Below are the defect formation energy and maximum shift of a host atom of 12 point defects in crystals that contain copper. All values come from calculations with PBEsol in VASP 6.6.1.

| crystal | crystal structure | defect | defect formation energy (eV) | max. shift of a host atom (Å) |
|---|---|---|---|---|
| Al6Cu | C2/m | Cu-on-Al antisite (site 3 of 3), cell of 35 atoms | 0.094 | 0.154 |
| CoCu | R-3m | Cu vacancy, cell of 31 atoms | 1.649 | 0.053 |
| CuRh2S4 | spinel | S vacancy, cell of 27 atoms | 2.083 | 0.463 |
| ZrCuSiP | P4/nmm | P-on-Si antisite, cell of 32 atoms | −0.294 | 0.032 |
| VCu3S4 | I-42m | V vacancy, cell of 31 atoms | 4.846 | 0.197 |
| Al2CuRu | Amm2 | Ru vacancy (next to 8 Al, 3 Cu and 3 Ru), cell of 23 atoms | 1.810 | 0.081 |
| AlGaCu | half-Heusler | Cu vacancy, cell of 23 atoms | 1.122 | 0.107 |
| NiCu7 | Fm-3m | Ni-on-Cu antisite (next to 12 Cu), cell of 32 atoms | 0.049 | 0.011 |
| Hf2Al3Cu | Cm | Hf vacancy (site 2 of 2), cell of 35 atoms | 2.731 | 0.218 |
| CeCu2Si2 | I4/mmm | Cu vacancy, cell of 24 atoms | 1.289 | 0.096 |
| MgCu2 | cubic Laves | Mg-on-Cu antisite, cell of 24 atoms | 0.920 | 0.079 |
| Cu2ZnSnS4 | I-42m | Zn vacancy, cell of 31 atoms | 2.181 | 0.117 |

With 4.846 eV, the defect formation energy of the V vacancy in VCu3S4 is the highest in the table. The defect formation energy of the P-on-Si antisite in ZrCuSiP, −0.294 eV, is the lowest. As a tendency, a higher defect formation energy goes with a larger maximum shift of a host atom. A few crystals may depart from it. Compare the Cu vacancy in CoCu with the Cu-on-Al antisite in Al6Cu: the defect formation energy is higher for the Cu vacancy in CoCu (1.649 eV) than for the Cu-on-Al antisite in Al6Cu (0.094 eV), while the maximum shift of a host atom of the Cu vacancy in CoCu (0.053 Å) is smaller than that of the Cu-on-Al antisite in Al6Cu (0.154 Å). This is an exception to the tendency. Averaged over the 3 crystals that contain sulfur, the defect formation energy comes to 3.037 eV, compared with 1.041 eV for the rest.

We consider neutral defects only, and the energies assume that atoms are exchanged with the pure elements.